Below are 10 crystals that contain gallium with their effective electron mass and band gap, calculated with r2SCAN using VASP 6.6.1.

<table>
<tr><th>crystal</th><th>structure</th><th>electron mass (mₑ)</th><th>band gap (eV)</th></tr>
<tr><td>Sc2Al2Ga2InN7</td><td>Imm2</td><td>0.588</td><td>1.8</td></tr>
<tr><td>Ga2B3P2N3</td><td>Cm</td><td>0.412</td><td>1.4</td></tr>
<tr><td>Sc3AlGa2N6</td><td>Cm</td><td>0.350</td><td>2.6</td></tr>
<tr><td>ScAl2GaN4</td><td>P4/mmm</td><td>0.281</td><td>1.2</td></tr>
<tr><td>Y3Sc2GaN6</td><td>Cm</td><td>0.272</td><td>0.8</td></tr>
<tr><td>AlGa4P4N</td><td>R3m</td><td>0.174</td><td>0.6</td></tr>
<tr><td>Al5GaAs3P2N</td><td>Cm</td><td>0.164</td><td>0.4</td></tr>
<tr><td>Ga4SbAsP2</td><td>Cm</td><td>0.090</td><td>0.5</td></tr>
<tr><td>GaAgTe2</td><td>I-42d</td><td>0.075</td><td>0.7</td></tr>
<tr><td>Ga4CdSb4S</td><td>R3m</td><td>0.039</td><td>0.4</td></tr>
</table>

Crystals with a larger band gap tend to have a larger effective electron mass as well. Compare GaAgTe2 and Al5GaAs3P2N. The band gap is 0.7 eV for GaAgTe2 and 0.4 eV for Al5GaAs3P2N, so GaAgTe2 has the larger band gap. Still, its effective electron mass of 0.075 mₑ is smaller than the 0.164 mₑ of Al5GaAs3P2N. In the table, 7 crystals contain nitrogen. Their mean effective electron mass is 0.320 mₑ, compared with 0.068 mₑ for the rest.